A worked example: minimum optical phonon frequency and Fermi velocity in crystals that contain nickel

Here we look at 18 crystals that contain nickel. For each one, the minimum optical phonon frequency and Fermi velocity were computed with PBE, using GPAW 26.7.0, and the results are collected in the table.

```
crystal    structure  min. optical phonon at Γ (cm⁻¹)  mean Fermi velocity (×10⁵ m/s)
VNi2          I4/mmm                           208.59                           2.316
Al2Ni           Immm                           201.06                           7.700
Ni3Si     Cu3Au type                           195.86                           1.641
Mn2CoNi       P4/mmm                           191.51                           2.562
NiCu3         I4/mmm                           175.59                           5.399
Al2NiRu       P4/mmm                           159.18                           5.251
LiGa2Ni      Heusler                           158.78                           9.128
AlNi2Mo      Heusler                           138.94                           3.064
Ni2W          I4/mmm                           134.99                           1.744
MnAlNiPd        P4mm                           128.47                           4.890
InNi3     Cu3Au type                           124.92                           2.342
Hf2NiRu      Heusler                           122.37                           3.894
NiCuAgSn       F-43m                           121.27                           8.024
FeNiPtMo        P4mm                           109.84                           3.151
NiAg3         I4/mmm                           109.01                           5.512
NiAg3     Cu3Au type                           107.32                           4.688
NiRu2      CdI2 type                           104.43                           3.579
CoNiSn2       P4/mmm                            54.31                           3.527
```

Knowing the minimum optical phonon frequency of a crystal in this table tells you little about its Fermi velocity. Even with nearly equal minimum optical phonon frequency, at 122.37 cm⁻¹ for Hf2NiRu and 121.27 cm⁻¹ for NiCuAgSn, the two crystals differ clearly in Fermi velocity, which is 3.894 ×10⁵ m/s and 8.024 ×10⁵ m/s.